For 16 crystals that contain cadmium we calculated the density and mean nearest-neighbour distance with PET-OMat-S in UPET 0.3.1. The values are set out in the following table. The mean atomic mass column comes from the formula alone and involves no calculation.

\begin{tabular}{lrrrr}
\hline
crystal & structure & density (g/cm³) & mean atomic mass (u) & mean nearest-neighbour distance (Å) \\
\hline
Mg2ZnCdS4 & P3m1 & 3.2 & 44.3 & 2.44 \\
MgCdGe2P4 & I-4 & 3.7 & 50.7 & 2.41 \\
MgCdC2O6 & R-3 & 4.0 & 25.7 & 1.49 \\
Mg6CdFeO8 & P4/mmm & 4.4 & 27.6 & 2.13 \\
Zn7CdTe2S6 & P3m1 & 4.6 & 63.6 & 2.41 \\
Cd5TeSeS3 & R3m & 5.0 & 86.5 & 2.62 \\
MgZnCd2Te4 & P222\_1 & 5.0 & 103.1 & 2.77 \\
MgZn2CdO4 & P3m1 & 5.1 & 41.4 & 2.02 \\
BeCd2Se3 & Cc & 5.2 & 78.5 & 2.40 \\
Zn2Cd3TeSe4 & Cm & 5.3 & 91.1 & 2.58 \\
Cd2TeSe & R3m & 5.4 & 107.8 & 2.73 \\
MgCd3Hg3Te7 & R3m & 6.1 & 132.6 & 2.86 \\
ZnCdHgTe3 & Cm & 6.2 & 126.9 & 2.75 \\
Cd4Te3S & Pm-3m & 6.6 & 108.1 & 3.00 \\
Al2Cd3Pd3 & Pmm2 & 8.5 & 88.8 & 2.79 \\
LuCd & CsCl type & 9.6 & 143.7 & 3.18 \\
\hline
\end{tabular}

At the top of the range for density is LuCd, with 9.6 g/cm³. At the bottom is Mg2ZnCdS4, with 3.2 g/cm³. A higher mean atomic mass tends to go with a higher density, although not in every case. Zn7CdTe2S6 and MgZn2CdO4 are an exception: the mean atomic mass of Zn7CdTe2S6 is higher (63.6 u against 41.4 u), but its density of 4.6 g/cm³ is lower than that of MgZn2CdO4 (5.1 g/cm³). Although the atoms of Zn7CdTe2S6 are heavier than those of MgZn2CdO4, Zn7CdTe2S6 is less dense. The reason is its larger volume per atom, 23.161 Å³ compared with 13.436 Å³. For the 7 entries that contain magnesium, the mean density is 4.5 g/cm³. The remaining entries have a mean of 6.3 g/cm³.